This table holds calculated values of the maximum atomic spin moment, gap between filled and empty levels and distance to the site's neighbours for 17 point defects in crystals that contain fluorine. All calculations used r2SCAN and were run in the unnamed plane-wave code.

| crystal | crystal structure | defect | max. spin moment of an atom (μB) | gap between filled and empty levels (eV) | mean distance to neighbours (Å) |
|---|---|---|---|---|---|
| Ba2CuO2F | R-3m | Mg-doped, cell of 42 atoms | 0.0 | 0.5 | 1.8785 |
| HfNF | half-Heusler | Y-doped, cell of 48 atoms | 0.1 | 0.0 | 2.3222 |
| KBe2BO3F2 | R32 | Cl-doped, cell of 36 atoms | 0.1 | 2.4 | 2.0872 |
| Cs2SiF6 | Fm-3m | Sb-doped, cell of 36 atoms | 0.2 | 0.7 | 2.0374 |
| MgRhF6 | R-3 | Sb-doped, cell of 32 atoms | 0.4 | 0.0 | 1.8896 |
| CsBe2BO3F2 | R32 | N-doped, cell of 36 atoms | 0.4 | 2.4 | 1.4454 |
| LiF | rock salt | S-doped, cell of 54 atoms | 0.5 | 0.0 | 2.2554 |
| CdPtF6 | R-3 | Au-doped, cell of 32 atoms | 0.5 | 0.0 | 2.2676 |
| ZrSeF2 | P4/mmm | Nb-doped, cell of 32 atoms | 0.6 | 0.3 | 2.0981 |
| KZnF3 | cubic perovskite | Cu-doped, cell of 40 atoms | 0.8 | 0.0 | 2.0216 |
| KNaMg2F6 | P4/mmm | 8.33% O | 0.8 | 0.0 | 1.9942 |
| BaMgF4 | Cmc2_1 | Cu-doped, cell of 24 atoms | 0.8 | 1.6 | 2.0365 |
| MgCrF6 | R-3 | In-doped, cell of 32 atoms | 1.5 | 0.0 | 2.0612 |
| CaF2 | fluorite | Ti-doped, cell of 48 atoms | 1.6 | 2.1 | 2.2779 |
| MnNiF6 | R-3 | Ti-doped, cell of 32 atoms | 2.7 | 1.8 | 1.8666 |
| MnSb2F12 | – | 25% Sn, sheet | 4.1 | 0.1 | 2.0237 |
| MnF2 | P4_2/mnm | Bi-doped, cell of 24 atoms | 4.3 | 0.9 | 2.4118 |

We see no clear connection between the maximum atomic spin moment and the distance to the site's neighbours among these crystals. Bi-doped MnF2 has the largest maximum atomic spin moment in the table, 4.3 μB, and Mg-doped Ba2CuO2F the smallest, 0.0 μB.